Calculated defect formation energy and maximum shift of a host atom of copper interstitials in crystals that contain tin

The values in the table come from PET-MAD-S 1.6 calculations in UPET and give the defect formation energy and maximum shift of a host atom of 6 copper interstitials in crystals that contain tin.

```
crystal,crystal structure,defect,defect formation energy (eV),max. shift of a host atom (Å)
GeSnTeSe,R3m,"Cu interstitial, cell of 29 atoms",1.024,0.67
Si7Sn5,Cm,"Cu interstitial, cell of 25 atoms",1.214,0.45
Sn,diamond,"Cu interstitial, cell of 33 atoms",1.242,0.05
GeSn3C2,P3m1,"Cu interstitial, cell of 25 atoms",1.510,0.28
Si8GeSn,R3m,"Cu interstitial, cell of 31 atoms",1.637,0.05
Si2GeSnC2,P3m1,"Cu interstitial, cell of 25 atoms",2.727,0.77
```

In this table, the maximum shift of a host atom does not follow the defect formation energy in any clear way. The defect formation energy ranges from 1.024 eV for the Cu interstitial in GeSnTeSe to 2.727 eV for the Cu interstitial in Si2GeSnC2. The 3 crystals that contain silicon have a mean defect formation energy of 1.859 eV, the others a mean of 1.259 eV.